Results for point defects in crystals that contain nickel: density of states near the Fermi level, change in volume per atom and distance to the site's neighbours

Here we collect density of states near the Fermi level, change in volume per atom and distance to the site's neighbours of 18 point defects in crystals that contain nickel, each value calculated with PBEsol using VASP.

```
crystal,crystal structure,defect,DOS within 0.4 eV of the Fermi level (states/eV per atom),change in volume (%),mean distance to neighbours (Å)
NiPd,R-3m,25% In,1.23,3.9,2.65
FeCo2Ni,P4/mmm,12.5% Cu,1.04,0.0,2.47
Fe5Ni3,C222,"10% Zn, +2% biaxial strain in the (001) plane",0.98,0.8,2.53
ScNi3,Cu3Au type,8.33% Co,0.96,0.0,2.58
Nb4NiSi,P4/mcc,"Cu-doped, cell of 24 atoms",0.87,0.3,2.59
FeNi,P4/mmm,12.5% Cu,0.81,0.7,2.49
La2MgNi2,P4/mbm,12.5% Zn,0.77,2.2,2.56
CaNi2Si,P6_3/mmc,"Cu-doped, cell of 32 atoms",0.53,0.4,2.40
Al4Ni3,R-3m,16.7% Au,0.51,4.7,2.75
Ni3Sn2S2,R-3m,25% As,0.47,-2.1,2.72
Al4CoNiRu2,Cmmm,25% Ir,0.44,0.2,2.71
Ni5Pt3Si4,P3m1,8.33% Bi,0.41,5.0,2.75
Al3Ni,Pmmm,"Zn-doped, cell of 32 atoms",0.37,-0.6,2.73
Ni3Pd3Si2Ge,P-6,16.7% In,0.33,3.1,2.53
NiSi2,fluorite,25% Cu,0.32,3.3,2.39
NiIrSi2,Pmn2_1,25% Cu,0.24,-1.4,2.55
CoNi2Si6,P-3m1,12.5% Fe,0.19,-0.2,2.29
CaNiH3,cubic perovskite,"Pb-doped, cell of 40 atoms",0.18,1.1,2.59
```

Among these crystals, NiPd with 25% In shows the highest density of states near the Fermi level (1.23 states/eV per atom), while Pb-doped CaNiH3 shows the lowest (0.18 states/eV per atom). In this table the change in volume per atom and the density of states near the Fermi level show no clear relation. We split the table: 3 crystals contain iron and average 0.94 states/eV per atom for the density of states near the Fermi level, the remaining ones 0.52 states/eV per atom.